In the table below, 10 crystals with the fcc structure are listed together with their density and lattice parameter a, which were calculated with SevenNet-l3i5 using SevenNet.

```
crystal	density (g/cm³)	a (Å)
Li	0.6	4.317
K	0.9	6.695
Ba	3.6	6.349
In	6.9	4.799
Sb	7.4	4.785
Nb	8.2	4.230
Mn	8.5	3.508
Mo	9.9	4.012
Ag	9.9	4.165
W	18.4	4.046
```

For most entries, a higher density is accompanied by a smaller lattice parameter a. This does not hold for Ba and Li. The density of Ba is higher (3.6 g/cm³ against 0.6 g/cm³), but its lattice parameter a is larger (6.349 Å against 4.317 Å). W and Mn constitute a further counterexample. The higher density is obtained for W, at 18.4 g/cm³ compared with 8.5 g/cm³ for Mn. Nevertheless, the lattice parameter a of W (4.046 Å) is larger than the 3.508 Å calculated for Mn.